# Table of band gap and volume per atom for crystals of space group Cm that contain selenium

Below are the band gap and volume per atom of 14 crystals of space group Cm that contain selenium. They were calculated, not measured. The method was HSE06, and the program was the unnamed code.

| crystal | band gap (eV) | volume per atom (Å³) |
|---|---|---|
| ZnAlCuSe3 | 1.7 | 22.38 |
| ZnGaCuSe3 | 1.2 | 22.54 |
| ZnCu2SnSe3S | 0.8 | 22.59 |
| MgZn3Se4 | 2.6 | 23.97 |
| Zn3Al3SbAs2Se3 | 1.9 | 24.08 |
| ZnGaAgSe3 | 1.1 | 24.49 |
| ZnAu2SnSe3S | 0.5 | 25.32 |
| ZnAg2SnSe3S | 0.8 | 25.73 |
| In3Ag3Te5Se | 0.0 | 26.56 |
| Mg5CdSe6 | 3.2 | 26.79 |
| MgCdSe2 | 2.5 | 27.63 |
| InCdAgSe3 | 0.7 | 28.57 |
| HgCdSe2 | 0.6 | 29.26 |
| Mg2Cd3Te3Se2 | 1.9 | 31.66 |

Sorted by volume per atom, the table starts with ZnAlCuSe3 at 22.38 Å³. It ends with Mg2Cd3Te3Se2 at 31.66 Å³. Sorting the crystals by band gap does not put them in any clear order of volume per atom. The series ZnCu2SnSe3S 22.59 Å³, ZnAg2SnSe3S 25.73 Å³, ZnAu2SnSe3S 25.32 Å³ follows one group of the periodic table downward. The volume per atom shows no steady trend along it. The 5 crystals that contain cadmium have a mean volume per atom of 28.78 Å³. The others have a mean of 24.18 Å³.